The table lists the densities of states near the Fermi level of 18 crystals of space group Amm2, calculated with PBE in CP2K. Before these calculations, PBEsol relaxes the crystal structures. The formula alone fixes the mean atomic mass, so it is not a calculated result.

\begin{tabular}{lrr}
\hline
crystal & mean atomic mass (u) & DOS within 0.2 eV of the Fermi level (states/eV per atom) \\
\hline
Li4SiGeP4 & 25.2 & 0.205 \\
TiVSi4 & 35.2 & 0.492 \\
ZrTiSi4 & 41.9 & 0.226 \\
ZrCoSi4 & 43.7 & 0.543 \\
Ti3Co2NiSi3 & 44.9 & 0.747 \\
Nb3V2N5 & 45.1 & 0.153 \\
TiTaAl4 & 56.1 & 0.417 \\
HfNb3CN3 & 63.9 & 0.302 \\
Zr2HfAl3Ni3 & 68.7 & 0.449 \\
Mn5FeSn2 & 71.0 & 0.786 \\
MoPbSeO3 & 71.7 & 0.245 \\
Zr2NbRu3Si3 & 73.6 & 0.601 \\
Ta2NbN3 & 82.8 & 0.052 \\
W2Si3Ge & 87.4 & 0.124 \\
Fe3NiPdPt & 88.0 & 0.551 \\
NiPd5Ge3 & 89.9 & 0.232 \\
Ta2NbP3 & 91.3 & 0.163 \\
Zr2GaBi & 115.3 & 0.363 \\
\hline
\end{tabular}

Of all entries, Mn5FeSn2 reaches the highest density of states near the Fermi level (0.786 states/eV per atom), while Ta2NbN3 stays at the lowest (0.052 states/eV per atom). Sorting by the density of states near the Fermi level leaves the mean atomic mass without any clear pattern.